### Minimum direct gap, mean nearest-neighbour distance and maximum zone-centre phonon frequency without LO shift in a set of crystals that contain selenium

Using the unnamed code at the PBEsol level, I obtained the minimum direct gap, mean nearest-neighbour distance and maximum zone-centre phonon frequency without LO shift for 18 crystals that contain selenium, as tabulated below.

| crystal | minimum direct gap (eV) | mean nearest-neighbour distance (Å) | max. phonon at Γ, no LO shift (cm⁻¹) |
|---|---|---|---|
| Be4SeS3 (P-43m) | 2.436 | 2.1173 | 658 |
| CsAu3Se2 (P-3m1) | 1.840 | 2.6550 | 245 |
| Ga2Se3 (I4_1md) | 1.729 | 2.3821 | 301 |
| Mg3Zn3Se2S4 (P3m1) | 1.700 | 2.3915 | 396 |
| CaCu2SiSeS3 (Cm) | 1.687 | 2.2552 | 509 |
| GaSe (Pnnm) | 1.591 | 2.4506 | 292 |
| BaSe3 (P4/mbm) | 1.018 | 2.8332 | 189 |
| Cd2PbSe3 (P3m1) | 0.974 | 2.6802 | 191 |
| Pb4TeSe2S (P3m1) | 0.932 | 2.9223 | 197 |
| HgPbSeS (Pmm2) | 0.906 | 2.6562 | 213 |
| Zn2CdTe2Se (Cm) | 0.701 | 2.5436 | 208 |
| ZnCd2Se3 (Cc) | 0.663 | 2.5051 | 210 |
| CdPb2SeS2 (P-3m1) | 0.653 | 2.8619 | 238 |
| Cd3TeSe2 (Cmc2_1) | 0.574 | 2.6648 | 187 |
| Zn2TeSe (P3m1) | 0.472 | 2.4894 | 212 |
| WSe3 (P4/ncc) | 0.468 | 2.3447 | 344 |
| CaInAsSe (R3m) | 0.422 | 2.6917 | 220 |
| Cd2HgSeS2 (Imm2) | 0.214 | 2.5458 | 280 |

As a rule, though not without exceptions, the crystals with a larger mean nearest-neighbour distance are those whose maximum zone-centre phonon frequency without LO shift is lower. An exception: CdPb2SeS2 has a larger mean nearest-neighbour distance than Zn2CdTe2Se (2.8619 Å against 2.5436 Å), yet its maximum zone-centre phonon frequency without LO shift of 238 cm⁻¹ is higher than the 208 cm⁻¹ of Zn2CdTe2Se. Pb4TeSe2S shows the largest mean nearest-neighbour distance in the table, 2.9223 Å, while Be4SeS3 shows the smallest, 2.1173 Å.